Data for crystals of space group R3m: calculated maximum zone-centre phonon frequency without LO shift, refractive index and elastic constant C13

We calculated the maximum zone-centre phonon frequency without LO shift, refractive index and elastic constant C13 of 12 crystals of space group R3m with PBEsol. The calculations were run in the unnamed code, and the results are collected in the table below.

\begin{tabular}{lrrr}
\hline
crystal & max. phonon at Γ, no LO shift (cm⁻¹) & long-wavelength refractive index & C13 (GPa) \\
\hline
Sr2ClF3 & 330.64 & 1.56 & 26 \\
LiCSN & 2166.77 & 1.61 & 11 \\
VGa3O7 & 994.74 & 2.05 & 117 \\
KNaNb2O6 & 908.81 & 2.33 & 88 \\
ZnBe3SeS3 & 614.82 & 2.42 & 43 \\
Be4CdSe2S3 & 637.70 & 2.45 & 42 \\
Zn3Be2SeS4 & 617.53 & 2.46 & 46 \\
Zn3BeSeS3 & 494.07 & 2.49 & 45 \\
Zn5Cd2S7 & 342.92 & 2.49 & 47 \\
Al4CdAs4S & 446.06 & 2.98 & 40 \\
Al7As6P & 437.26 & 3.05 & 39 \\
YSc2In2N5 & 600.33 & 3.06 & 99 \\
\hline
\end{tabular}

The elastic constant C13 does not follow the maximum zone-centre phonon frequency without LO shift in any clear way across the crystals listed.